In this section I turn to 17 point defects in crystals that contain gallium. Their maximum shift of a host atom, defect formation energy and outward shift of the neighbours, as listed below, come from calculations with MACE-MPA-0 that I carried out in MACE.

| crystal | crystal structure | defect | max. shift of a host atom (Å) | defect formation energy (eV) | mean outward shift of neighbours (Å) |
|---|---|---|---|---|---|
| Al4Ga4AsP7 | P3m1 | P vacancy (site 3 of 7), cell of 47 atoms | 0.4 | 2.88 | -0.310 |
| GaInS2 | – | S vacancy (next to 3 In), sheet, cell of 35 atoms | 0.3 | 1.85 | -0.244 |
| AlGa5Sb6 | P3m1 | Sb vacancy (site 4 of 6), cell of 35 atoms | 1.2 | 2.44 | -0.216 |
| LiGaSiO4 | C2/m | O vacancy (4-fold site), cell of 27 atoms | 0.3 | 5.77 | -0.143 |
| GaCuS2 | I-42d | Cu vacancy, cell of 31 atoms | 0.1 | 0.54 | -0.060 |
| AlGaCu2S4 | I-4 | Al-on-Ga antisite, cell of 32 atoms | 0.0 | -0.92 | -0.033 |
| Sc3Ga8Au3 | Immm | Sc vacancy (18-fold site), cell of 27 atoms | 0.1 | 2.17 | -0.017 |
| AlGaS3 | C2/m | Ga vacancy, cell of 29 atoms | 0.7 | 3.49 | -0.017 |
| SrGa2 | P6/mmm | Ga vacancy, cell of 23 atoms | 0.1 | 1.57 | 0.049 |
| YAl3Ga2N6 | Cm | Ga-on-Al antisite (site 1 of 3), cell of 36 atoms | 0.1 | 1.90 | 0.049 |
| AlGaB4N6 | Cm | N vacancy (site 6 of 6), cell of 35 atoms | 0.4 | 4.53 | 0.081 |
| AlGaO3 | R3c | Ga vacancy, cell of 39 atoms | 0.2 | 8.95 | 0.144 |
| Ga5InN6 | Pm | Ga vacancy (site 2 of 5), cell of 23 atoms | 0.2 | 6.90 | 0.155 |
| Al3Ga2InN6 | Cm | In-on-Ga antisite (site 2 of 2), cell of 36 atoms | 0.2 | 1.30 | 0.155 |
| GaIn3N4 | P3m1 | In-on-Ga antisite (site 2 of 2), cell of 48 atoms | 0.2 | 0.60 | 0.160 |
| MgGa4CdO8 | F-43m | Cd-on-Ga antisite, cell of 28 atoms | 0.3 | 3.36 | 0.212 |
| ScGa2InO6 | P3m1 | O vacancy (next to 4 Ga), cell of 29 atoms | 0.3 | 4.02 | 0.251 |

For these crystals, outward shift of the neighbours and defect formation energy seem to vary independently of one another. Averaged over the 5 crystals that contain nitrogen, the outward shift of the neighbours is 0.120 Å. For the remaining crystals the mean is -0.032 Å. All defect energies refer to neutral defects, with atoms exchanged with the pure elements.